**Results for films with (010) faces: mean nearest-neighbour distance, electron affinity and surface energy**

The following 11 films with (010) faces were calculated with HSE06 in the unnamed plane-wave code. The table gives their mean nearest-neighbour distance, electron affinity and surface energy.

\begin{tabular}{lrrrrr}
\hline
crystal & crystal structure & film & mean nearest-neighbour distance (Å) & electron affinity (eV) & surface energy (J/m²) \\
\hline
CuGe2As3(010) & Cc & 11.9 Å & 2.37 & 4.66 & 0.670 \\
CdGeN2(010) & Pna2\_1 & 13.7 Å & 1.92 & 4.21 & 1.555 \\
InCdAgSe3(010) & Cm & 4.3 Å & 2.55 & 3.67 & 0.233 \\
ZnGaAgSe3(010) & Cm & 4.0 Å & 2.39 & 3.29 & 0.220 \\
Zn4CdTeSe4(010) & Imm2 & 4.1 Å & 2.43 & 3.15 & 0.250 \\
Sr2ZnBiP(010) & P2\_1/m & 6.7 Å & 2.67 & 2.90 & 0.726 \\
Mg2CdSeS2(010) & Cmc2\_1 & 3.6 Å & 2.40 & 2.81 & 0.364 \\
SrZnO2(010) & Pnma & 5.0 Å & 2.00 & 2.33 & 1.463 \\
Ba2ZnAsN(010) & P2\_1/m & 8.3 Å & 2.24 & 1.86 & 0.718 \\
SrCa4O5(010) & C2/m & 3.4 Å & 2.16 & 1.15 & 1.164 \\
CaO2(010) & C2/c & 8.9 Å & 1.75 & 1.13 & 1.396 \\
\hline
\end{tabular}

CdGeN2(010) shows the highest surface energy in the table (1.555 J/m²). The lowest surface energy belongs to ZnGaAgSe3(010) (0.220 J/m²). In general, a larger mean nearest-neighbour distance goes with a lower surface energy in this table. The tendency does not hold for Sr2ZnBiP(010) and ZnGaAgSe3(010). Although Sr2ZnBiP(010) has a larger mean nearest-neighbour distance (2.67 Å against 2.39 Å), its surface energy is higher (0.726 J/m² against 0.220 J/m²).